### Computed volume per atom and bulk modulus of selected crystals of 5 elements

For 14 crystals of 5 elements, the volume per atom and bulk modulus were calculated with MACE-MPA-0+D3(BJ), using MACE, and are listed in the table. The mean atomic mass comes from the formula of each crystal rather than from the calculations.

| crystal | structure | volume per atom (Å³) | mean atomic mass (u) | bulk modulus (GPa) |
|---|---|---|---|---|
| Hf4Ti2SiGeO16 | P-4m2 | 11.77 | 48.60 | 213 |
| ZrHfSiGeO8 | I-4m2 | 11.45 | 41.54 | 209 |
| ScZn2Al2InO8 | C2/m | 11.07 | 33.75 | 173 |
| BaSrZrTiO6 | I-4 | 13.54 | 46.00 | 160 |
| Zn3Al2GaTl3O12 | Cm | 12.21 | 53.57 | 150 |
| BaSrZrTiO6 | Pmm2 | 13.80 | 46.00 | 136 |
| Mg2ZnCdSe2S2 | C2/m | 18.95 | 56.06 | 74 |
| AlIn3B2As4P2 | C2 | 21.49 | 62.89 | 73 |
| AlGa3In2Sb3As3 | Cm | 27.44 | 87.99 | 56 |
| AlGa3In2Sb5As | Cm | 29.57 | 95.79 | 53 |
| Hg2GeSnAs3P | P1 | 25.70 | 106.03 | 50 |
| ZnCd3TeSe2S | Cm | 27.68 | 90.03 | 50 |
| Cs2Ag2SiGeO6 | C2 | 18.11 | 56.52 | 41 |
| LiInBi4Sb4Te14 | P2/m | 31.75 | 134.63 | 39 |

Crystals with a higher bulk modulus tend to have a lower mean atomic mass. The trend does not hold for AlGa3In2Sb5As and Cs2Ag2SiGeO6. Although AlGa3In2Sb5As has a higher bulk modulus (53 GPa versus 41 GPa), its mean atomic mass is higher, at 95.79 u compared with 56.52 u. Hf4Ti2SiGeO16 and ScZn2Al2InO8 likewise depart from the pattern. The bulk modulus is higher for Hf4Ti2SiGeO16 (213 GPa) than for ScZn2Al2InO8 (173 GPa), whereas the mean atomic mass is higher for Hf4Ti2SiGeO16 (48.60 u) than for ScZn2Al2InO8 (33.75 u). On average, the bulk modulus is 155 GPa for the 7 crystals that contain oxygen, and 56 GPa for the rest.